The following data cover 11 point defects in crystals that contain hafnium. For each crystal they give the defect formation energy, maximum shift of a host atom and outward shift of the neighbours, calculated with SevenNet-l3i5+D3(BJ) in SevenNet 0.13.0.

| crystal | crystal structure | defect | defect formation energy (eV) | max. shift of a host atom (Å) | mean outward shift of neighbours (Å) |
|---|---|---|---|---|---|
| ZrHfS4 | P-3m1 | S vacancy (next to 3 Hf), +1.5% biaxial strain in the (0001) plane, cell of 23 atoms | 3.78 | 0.178 | 0.18 |
| ZrHfSi2O8 | I-4m2 | Si vacancy (site 2 of 2), cell of 35 atoms | 14.69 | 0.129 | 0.09 |
| LaHf2AgO6 | Pmn2_1 | Ag vacancy, cell of 39 atoms | 0.31 | 0.074 | 0.07 |
| ZrHfO4 | Pc | O vacancy (site 4 of 4), cell of 23 atoms | 6.75 | 0.153 | -0.02 |
| Zr2HfTiO8 | I-4 | Hf-on-Zr antisite (8-fold site), cell of 24 atoms | -0.57 | 0.028 | -0.02 |
| Hf3Si3N8 | R3 | N vacancy (next to 3 Si), cell of 27 atoms | 4.38 | 0.119 | -0.02 |
| Hf2TiS6 | P-3m1 | Ti-on-Hf antisite, cell of 36 atoms | 0.96 | 0.074 | -0.07 |
| Zr3HfO8 | I-42m | O vacancy (next to 1 Hf and 1 Zr), cell of 23 atoms | 6.12 | 0.119 | -0.07 |
| HfSi2SnO8 | I-4m2 | Si-on-Sn antisite, cell of 48 atoms | -0.27 | 0.336 | -0.08 |
| ZrHf3O8 | I-42m | O vacancy (next to 1 Hf and 1 Zr), cell of 23 atoms | 6.26 | 0.110 | -0.09 |
| ZrHfTiGeO8 | I-4 | O vacancy (next to 1 Ge), cell of 23 atoms | 3.86 | 0.319 | -0.32 |

The maximum shift of a host atom ranges from 0.028 Å for the Hf-on-Zr antisite in Zr2HfTiO8 to 0.336 Å for the Si-on-Sn antisite in HfSi2SnO8. The table shows no clear relation between the maximum shift of a host atom and the defect formation energy. Each defect is taken as neutral. Its energy is defined for atoms exchanged with the pure elements.